# Crystals of space group P2_1/c: density and mean nearest-neighbour distance

We calculated the density and mean nearest-neighbour distance for 14 crystals of space group P2_1/c with MACE-MPA-0+D3(BJ) in MACE, and the results are listed below. The mean atomic mass only depends on which atoms are in the formula, so it is not part of the calculated results.

| crystal | density (g/cm³) | mean nearest-neighbour distance (Å) | mean atomic mass (u) |
|---|---|---|---|
| H4CSN2 | 1.4 | 1.152 | 9.5 |
| SiS2 | 2.2 | 2.138 | 30.7 |
| NaHSeO4 | 3.0 | 1.569 | 23.9 |
| Ca2SiO4 | 3.0 | 1.836 | 24.6 |
| GeBr4 | 3.7 | 2.307 | 78.4 |
| Y2Si2O7 | 4.0 | 1.751 | 31.5 |
| SrTiGeO5 | 4.6 | 1.871 | 36.0 |
| AgP2 | 5.2 | 2.281 | 56.6 |
| Sb2O3 | 5.7 | 2.003 | 58.3 |
| LiScTe4 | 5.7 | 2.819 | 93.7 |
| Y2ZrZnO6 | 5.7 | 2.108 | 43.0 |
| Y2ZrCdO6 | 5.8 | 2.155 | 47.7 |
| Y2ZrHgO6 | 6.4 | 2.119 | 56.6 |
| La2CdSnO6 | 7.0 | 2.157 | 60.5 |

Of all the crystals in the table, La2CdSnO6 has the highest density, 7.0 g/cm³, and H4CSN2 has the lowest, 1.4 g/cm³. Crystals with a higher mean atomic mass mostly have a higher density as well. GeBr4 and Y2ZrZnO6 go against this. With 78.4 u, GeBr4 has the higher mean atomic mass (for Y2ZrZnO6 it is 43.0 u), but the density of GeBr4, 3.7 g/cm³, is lower than that of Y2ZrZnO6, 5.7 g/cm³. Each atom in GeBr4 takes up 35.59 Å³, while each atom in Y2ZrZnO6 takes up 12.52 Å³. This difference in volume is why GeBr4 is less dense, even with its heavier atoms. In the series Y2ZrZnO6 5.7 g/cm³, Y2ZrCdO6 5.8 g/cm³, Y2ZrHgO6 6.4 g/cm³, one element moves down its group step by step, and the density increases with each step. On average, the density is 3.1 g/cm³ for the 3 crystals that contain silicon and 4.9 g/cm³ for the remaining ones.